### Results for crystals that contain carbon: transverse speed of sound and longitudinal speed of sound

For 6 crystals that contain carbon, the table gives the transverse speed of sound and longitudinal speed of sound, all calculated in the unnamed plane-wave code at the rVV10 level.

| crystal | structure | transverse speed of sound (km/s) | longitudinal speed of sound (km/s) |
|---|---|---|---|
| ZnCdC2N4 | R-3m | 2.227 | 5.43 |
| ZnCdC2N4 | P-3m1 | 2.268 | 5.45 |
| Cu2C2SN2O | Pm | 1.337 | 2.78 |
| ThC | rock salt | 2.651 | 4.72 |
| CuH12C4N20Cl2 | P4nc | 2.211 | 4.23 |
| Ag2C2SN2O | Pm | 0.988 | 2.43 |

The highest transverse speed of sound in the table belongs to ThC, at 2.651 km/s, and the lowest transverse speed of sound belongs to Ag2C2SN2O, at 0.988 km/s. There is a general tendency here: the transverse speed of sound is mostly higher where the longitudinal speed of sound is higher. ZnCdC2N4 (R-3m) doesn't follow this tendency: its longitudinal speed of sound is higher than that of ThC (5.43 km/s against 4.72 km/s), yet its transverse speed of sound is lower (2.227 km/s against 2.651 km/s).